### Calculated density of states near the Fermi level and formation energy of crystals that contain nickel

Below are density of states near the Fermi level and formation energy of 10 crystals that contain nickel, all computed with PBEsol in VASP 6.6.1.

| crystal | DOS within 0.2 eV of the Fermi level (states/eV per atom) | formation energy (eV/atom) |
|---|---|---|
| NiW (Pmm2) | 0.897 | 0.08 |
| Ni4Pd (R-3m) | 1.652 | 0.07 |
| Ni5Pt (C2/m) | 1.618 | -0.01 |
| Al2NiCu2 (R3m) | 0.476 | -0.13 |
| NiPdB2 (Pmn2_1) | 0.380 | -0.16 |
| LaNiCu4 (Cmmm) | 0.534 | -0.18 |
| NiSnSb (Pmn2_1) | 0.315 | -0.23 |
| NiSi2 (I4/mcm) | 0.300 | -0.34 |
| CaZrNi4Ge4 (C2/m) | 0.704 | -0.59 |
| Ni2Ir2Si3Ge (Pm) | 0.277 | -0.60 |

Crystals with a higher density of states near the Fermi level mostly have a higher formation energy as well. Compare CaZrNi4Ge4 with NiPdB2. With 0.704 states/eV per atom, CaZrNi4Ge4 has the higher density of states near the Fermi level (against 0.380 states/eV per atom), yet its formation energy of -0.59 eV/atom is lower than the -0.16 eV/atom of NiPdB2.